**Crystals of space group C2/m and their calculated net spin moments per atom**

Using VASP with TPSS, the net spin moments per atom were calculated for 12 crystals of space group C2/m, and the results are collected below. The structures used here are those obtained from an earlier relaxation with PBEsol. Mean atomic mass is included as a quantity fixed by the formula, independent of the calculations.

| crystal | net moment per atom (μB) | mean atomic mass (u) |
|---|---|---|
| Mn2Cu3 | 1.346 | 60.10 |
| FeRuBi2O6 | 0.496 | 67.09 |
| HfV3O8 | 0.250 | 38.28 |
| HfRuSn2O6 | 0.201 | 61.30 |
| CoRuBi2O6 | 0.196 | 67.40 |
| Mn5Se8 | 0.174 | 69.73 |
| V3IrO8 | 0.155 | 39.42 |
| Mn5S8 | 0.154 | 40.86 |
| Mn5O8 | 0.077 | 30.98 |
| HfTi2RuO8 | 0.040 | 41.94 |
| Mn2PdIr | 0.000 | 102.13 |
| NaFeO2 | 0.000 | 27.71 |

For these crystals, mean atomic mass and net spin moment per atom vary largely independently of one another. The net spin moment per atom increases monotonically along the series Mn5O8 0.077 μB, Mn5S8 0.154 μB, Mn5Se8 0.174 μB, in which only one element changes down its group. The calculations say nothing about whether each of these crystals can be produced. A number of them exist on paper only.